**Table of lattice parameter a and density for crystals of space group I4/mmm**

The table lists the lattice parameter a and density of 7 crystals of space group I4/mmm, calculated with SG4 in VASP 6.6.1.

```
crystal,a (Å),density (g/cm³)
Nb3Pd4,3.3102,10.51
Nb3Pt4,3.3564,15.50
Nb3Ag4,3.3750,9.83
Nb3Au4,3.4186,14.79
InTe,4.3426,7.02
SrAg2Ge2,4.4123,7.16
Ba2HfSe2S2,4.9008,5.78
```

As a rule, a larger lattice parameter a goes with a lower density, though not in every case. The tendency does not hold for Nb3Pt4 and Nb3Pd4. The lattice parameter a of Nb3Pt4, 3.3564 Å, is larger than that of Nb3Pd4, 3.3102 Å, but its density, 15.50 g/cm³, is higher than the 10.51 g/cm³ of Nb3Pd4. Although the lattice parameter a of Nb3Pt4 (3.3564 Å) is close to that of Nb3Ag4 (3.3750 Å), the density of Nb3Pt4 is 15.50 g/cm³, clearly different from the 9.83 g/cm³ of Nb3Ag4. Nb3Pt4 has the highest density in the table (15.50 g/cm³). The lowest density is found for Ba2HfSe2S2 (5.78 g/cm³).